The following table gives 14 films with (010) faces together with their electron affinity and surface energy, as obtained from PBEsol calculations run in VASP.

```
crystal           crystal structure    film  electron affinity (eV)  surface energy (J/m²)
Al2O3(010)                     Pbcn   7.2 Å                   3.990                    2.2
BiSbTe2S(010)                    Cm   4.2 Å                   3.682                    0.3
ZnGeN2(010)                  Pna2_1  16.0 Å                   4.378                    1.8
CaH2(010)                      Pnma   5.3 Å                   1.150                    0.8
BaSeO3(010)                  P2_1/m  11.3 Å                   2.688                    0.5
In2SiSnO7(010)                   Cm  13.3 Å                   4.996                    1.0
AlBN2(010)                   Pmn2_1  10.1 Å                   4.647                    5.7
CsRbCu2O4(010)                 Amm2   5.1 Å                   2.071                    0.2
GaInN2(010)                      Cm   8.4 Å                   4.748                    1.5
NaLiY2Se4(010)                 C2/m   4.1 Å                   2.808                    0.6
Ga3In2SbAs4(010)                 Cm   8.4 Å                   3.956                    0.6
SnSiO4(010)                P2_12_12   9.8 Å                   5.250                    1.1
Si2GeC(010)                      Cm   3.5 Å                   4.091                    0.7
Pb5Te3Se2(010)                 C2/m   6.3 Å                   3.400                    0.2
```

Crystals with a larger electron affinity tend to have a higher surface energy as well, although the trend is not strict. One exception is worth pointing out: BiSbTe2S(010) has a larger electron affinity than CaH2(010) (3.682 eV against 1.150 eV), but its surface energy is lower, 0.3 J/m² compared with 0.8 J/m². Another exception is found with In2SiSnO7(010) and Al2O3(010). In2SiSnO7(010) has the larger electron affinity of the two (4.996 eV against 3.990 eV), yet its surface energy is lower than that of Al2O3(010) (1.0 J/m² against 2.2 J/m²). It helps to split the table in two. Of the crystals, 3 contain nitrogen, and their mean surface energy is 3.0 J/m², whereas the other crystals have a mean of 0.7 J/m².